### The band gap, mean nearest-neighbour distance, formation energy and effective electron mass of crystals of four elements

This table collects the band gap, mean nearest-neighbour distance, formation energy and effective electron mass of 8 crystals of four elements. Each value was calculated in VASP 6.6.1 with PBEsol.

```
crystal,band gap (eV),mean nearest-neighbour distance (Å),formation energy (eV/atom),electron mass (mₑ)
RbKGeF6 (P3m1),6.02,2.06,-2.7822,0.642
ZrHfSiO6 (P3m1),2.39,1.99,-2.9340,1.378
LaY2GaO6 (P3m1),2.05,2.21,-2.9950,0.638
Tl2BiAsCl8 (Immm),1.20,2.63,-0.8667,0.447
Al2Ga5As4P3 (R3m),1.01,2.40,-0.3829,0.090
La2TaAlO7 (Cmmm),0.63,2.11,-2.8489,0.282
ScZr2CuO6 (I-42m),0.59,2.14,-2.7238,0.452
ZnCd2Hg2S5 (Imm2),0.41,2.47,-0.4661,0.060
```

- Of all entries, RbKGeF6 shows the largest band gap and ZnCd2Hg2S5 the smallest, with values of 6.02 eV and 0.41 eV.
- A crystal with a larger effective electron mass usually also has a larger band gap, with some exceptions.
- One counterexample is ScZr2CuO6, whose effective electron mass of 0.452 mₑ is larger than that of Al2Ga5As4P3 (0.090 mₑ). Its band gap of 0.59 eV is nevertheless smaller than the 1.01 eV found for Al2Ga5As4P3.

The band gaps from PBEsol usually underestimate the measured ones.